### Calculated defect formation energy and maximum gap near the Fermi level of point defects in crystals that contain oxygen

The table lists 9 point defects in crystals that contain oxygen with their defect formation energy and maximum gap near the Fermi level. All values were calculated with PBE in VASP 6.6.1.

| crystal | crystal structure | defect | defect formation energy (eV) | max. gap near the Fermi level (eV) |
|---|---|---|---|---|
| ZrO2 | P2_1/c | Zr interstitial, cell of 25 atoms | 4.203 | 2.52 |
| Si2GeSnO8 | Cmmm | Ge-on-Si antisite, cell of 24 atoms | 2.813 | 2.06 |
| AlGa3O6 | Cm | Al vacancy, cell of 39 atoms | 11.871 | 2.26 |
| Zr3HfO8 | P-4m2 | Hf vacancy, cell of 47 atoms | 16.123 | 3.38 |
| LiCoO2 | R-3m | Li vacancy, cell of 27 atoms | 2.791 | 0.93 |
| Ba2TiPbO6 | Fm-3m | O vacancy, cell of 29 atoms | 2.106 | 0.80 |
| Ba2CoH6O6 | P2_1/c | H vacancy (site 1 of 3), cell of 29 atoms | 0.924 | 0.38 |
| MgZn2O3 | Cmc2_1 | O vacancy (next to 4 Zn), cell of 23 atoms | 3.802 | 1.61 |
| HfSi2SnO8 | Cmm2 | O vacancy (site 3 of 4), cell of 23 atoms | 4.296 | 2.26 |

The maximum gap near the Fermi level and the defect formation energy tend to rise together. A larger maximum gap near the Fermi level usually comes with a higher defect formation energy. The Zr interstitial in ZrO2 and the Al vacancy in AlGa3O6 break the tendency. With 2.52 eV, the Zr interstitial in ZrO2 has a larger maximum gap near the Fermi level than the Al vacancy in AlGa3O6, which has 2.26 eV. Yet the defect formation energy of the Zr interstitial in ZrO2, 4.203 eV, is lower than that of the Al vacancy in AlGa3O6, 11.871 eV. The defect formation energy ranges from 0.924 eV for the H vacancy in Ba2CoH6O6 to 16.123 eV for the Hf vacancy in Zr3HfO8.

The defects carry no charge. Their energies refer to the pure elements as the source and sink of atoms.